Films that contain gold: work function and density of states near the Fermi level

In the following table, 6 films that contain gold are compared by their work function and density of states near the Fermi level. These values come from calculations with AM05 in SIESTA. A separate method, PBEsol, was used to relax the crystal structures before these calculations were made.

| crystal | crystal structure | film | work function (eV) | DOS within 0.2 eV of the Fermi level (states/eV per atom) |
|---|---|---|---|---|
| CoAu(111) | – | 8 Å, Au at the surface | 5.279 | 0.42 |
| TiAu2(001) | I4/mmm | 8.5 Å | 4.979 | 1.19 |
| AgAuPdSn(100) | Pmn2_1 | 9.4 Å | 4.611 | 0.40 |
| In4Au(100) | C2/m | 9.1 Å | 3.893 | 0.31 |
| InAu3BiSb(010) | P2_1/m | 8.2 Å | 3.889 | 0.34 |
| Li2GaAu(110) | F-43m | 8.7 Å | 3.615 | 0.28 |

TiAu2(001) has the highest density of states near the Fermi level in the table (1.19 states/eV per atom), while the lowest density of states near the Fermi level belongs to Li2GaAu(110) (0.28 states/eV per atom). As a rough trend, the density of states near the Fermi level is higher for crystals whose work function is larger. CoAu(111) and TiAu2(001) go against this tendency. CoAu(111) has the larger work function of the two (5.279 eV against 4.979 eV), but its density of states near the Fermi level (0.42 states/eV per atom) is lower than that of TiAu2(001) (1.19 states/eV per atom).